# Minimum direct gap, electron affinity and ionisation energy for a set of films with (100) faces that contain oxygen

The table below gives the minimum direct gap, electron affinity and ionisation energy of 10 films with (100) faces that contain oxygen, calculated with WC in SIESTA. The structures were not relaxed in these calculations but had been relaxed with PBEsol before.

| crystal | crystal structure | film | minimum direct gap (eV) | electron affinity (eV) | ionisation energy (eV) |
|---|---|---|---|---|---|
| Al2O3(100) | C2/m | 11.5 Å | 4.4 | 2.77 | 7.063 |
| GaPO4(100) | I-4 | 4.9 Å | 3.1 | 5.12 | 8.180 |
| MgTaNbO6(100) | P-42_1m | 9.5 Å | 2.7 | 5.02 | 7.766 |
| AlInO3(100) | C2/m | 18.9 Å | 2.5 | 4.28 | 6.728 |
| HfTiO4(100) | C2/m | 10.0 Å | 2.2 | 3.82 | 5.780 |
| MgGeO3(100) | C2/m | 21.3 Å | 2.0 | 4.55 | 6.481 |
| MgZn2O3(100) | Cmc2_1 | 14.6 Å | 1.9 | 4.54 | 6.389 |
| ZnO(100) | P4_2/mnm | 5.5 Å | 1.7 | 3.55 | 5.287 |
| Y10Se2O13(100) | – | 11 Å, Se at the surface | 1.2 | 3.48 | 4.700 |
| Ca4As2O(100) | I4/mmm | 9.0 Å | 1.1 | 1.50 | 2.610 |

There is a general tendency for the ionisation energy to be higher where the minimum direct gap is larger. This does not hold for Al2O3(100) and GaPO4(100). The minimum direct gap of Al2O3(100) is larger, at 4.4 eV against 3.1 eV, but its ionisation energy is lower, at 7.063 eV against 8.180 eV. At 4.4 eV, the minimum direct gap of Al2O3(100) is the largest in the table. That of Ca4As2O(100), at 1.1 eV, is the smallest.